Point defects in crystals that contain indium compared by outward shift of the neighbours and maximum shift of a host atom

This brief covers 10 point defects in crystals that contain indium. For each, it gives outward shift of the neighbours and maximum shift of a host atom. The values come from PBEsol calculations run in VASP.

| crystal | crystal structure | defect | mean outward shift of neighbours (Å) | max. shift of a host atom (Å) |
|---|---|---|---|---|
| YSc2InN4 | P2/m | Sc-on-Y antisite, cell of 32 atoms | -0.066 | 0.1 |
| SrInSn | P6_3/mmc | Sr vacancy (next to 6 Sn), cell of 35 atoms | -0.105 | 0.1 |
| GaIn2As3 | I-4m2 | As-on-Ga antisite, cell of 30 atoms | 0.119 | 0.1 |
| AlGaIn2O6 | P-6m2 | Ga-on-In antisite, cell of 30 atoms | -0.132 | 0.1 |
| Sc2AlInN4 | Pmm2 | In-on-Al antisite, −1.6% biaxial strain in the (001) plane, cell of 32 atoms | 0.128 | 0.2 |
| InAuSe2 | R3m | Au-on-In antisite, cell of 28 atoms | -0.050 | 0.2 |
| AlIn3N4 | Pm | In-on-Al antisite, cell of 32 atoms | 0.213 | 0.2 |
| AlInCu2O4 | P2/m | In-on-Al antisite, cell of 32 atoms | 0.203 | 0.2 |
| AlIn4Sb5 | R3m | In vacancy (site 1 of 4), cell of 29 atoms | -0.495 | 0.5 |
| Al5InAs6 | Cm | Al vacancy (site 3 of 5), cell of 35 atoms | -0.241 | 0.6 |

For outward shift of the neighbours, the In-on-Al antisite in AlIn3N4 leads with 0.213 Å. The In vacancy in AlIn4Sb5 comes last with -0.495 Å. There is no clear pattern between the outward shift of the neighbours and the maximum shift of a host atom in this data. Mean outward shift of the neighbours: 0.092 Å for the 3 crystals that contain nitrogen, -0.100 Å for all others.